**Shear modulus and lattice parameter a for a set of crystals with the Heusler structure**

We ran MACE-MPA-0 calculations in MACE 0.3.16 for 11 crystals with the Heusler structure and report their shear modulus and lattice parameter a in the following table.

```json
[
  {"crystal": "Ca2LiIn", "shear modulus (GPa)": 18.0, "a (Å)": 7.7635},
  {"crystal": "Ca2LiTl", "shear modulus (GPa)": 17.7, "a (Å)": 7.7319},
  {"crystal": "GdLuIn2", "shear modulus (GPa)": 11.3, "a (Å)": 7.5141},
  {"crystal": "Ca2LiGa", "shear modulus (GPa)": 20.1, "a (Å)": 7.4799},
  {"crystal": "Mg2AgAu", "shear modulus (GPa)": 26.2, "a (Å)": 6.6165},
  {"crystal": "ZrNbMo2", "shear modulus (GPa)": 25.0, "a (Å)": 6.5913},
  {"crystal": "TiTaMo2", "shear modulus (GPa)": 44.0, "a (Å)": 6.4171},
  {"crystal": "Ta2CoMo", "shear modulus (GPa)": 91.0, "a (Å)": 6.2882},
  {"crystal": "Al2CuIr", "shear modulus (GPa)": 40.8, "a (Å)": 5.9889},
  {"crystal": "ZnCo2As", "shear modulus (GPa)": 31.0, "a (Å)": 5.7944},
  {"crystal": "Al2FeCo", "shear modulus (GPa)": 120.9, "a (Å)": 5.7052}
]
```

Al2FeCo has the highest shear modulus in the table, 120.9 GPa, and GdLuIn2 the lowest, 11.3 GPa. As a rule, the lattice parameter a tends to be smaller where the shear modulus is higher. Compare Ca2LiIn and GdLuIn2: Ca2LiIn has a higher shear modulus, 18.0 GPa against 11.3 GPa, and still its lattice parameter a of 7.7635 Å is larger than the 7.5141 Å of GdLuIn2. Averaged over the 3 crystals that contain cobalt, the shear modulus is 81.0 GPa. For the rest it is 25.4 GPa.